Using SIESTA 5.4.2 at the LDA level, we have calculated the mean nearest-neighbour distance, work function, surface energy and density of states near the Fermi level of 8 films with (001) faces, and the table below sets them side by side.

```
crystal,crystal structure,film,mean nearest-neighbour distance (Å),work function (eV),surface energy (J/m²),DOS within 0.2 eV of the Fermi level (states/eV per atom)
MoB(001),Cmcm,10.7 Å,2.0377,4.45,4.10,0.600
TaW2(001),Fmmm,6.7 Å,2.7179,4.78,3.92,0.930
VNi2(001),Immm,11.3 Å,2.4446,4.88,3.58,1.148
Ti2N(001),I4_1/amd,8.8 Å,2.0312,3.43,2.42,0.543
Al2Ni(001),Immm,12.0 Å,2.5127,4.08,1.82,0.481
Zn2Ni3Sn2(001),C2/m,4.7 Å,2.4027,3.91,1.61,0.814
Ni3Sn4(001),C2/m,15.3 Å,2.5351,4.37,1.31,0.553
Sr2CrO4(001),I4/mmm,12.6 Å,2.0685,2.24,0.86,0.364
```

- In the table, VNi2(001) has the largest work function and Sr2CrO4(001) the smallest, with values of 4.88 eV and 2.24 eV respectively.
- The table suggests that the density of states near the Fermi level generally follows the work function: crystals whose work function is larger mostly have a density of states near the Fermi level that is higher too.
- Ni3Sn4(001) is one case that doesn't fit. Its work function of 4.37 eV is larger than the 3.91 eV of Zn2Ni3Sn2(001). Its density of states near the Fermi level of 0.553 states/eV per atom is lower than the 0.814 states/eV per atom of Zn2Ni3Sn2(001).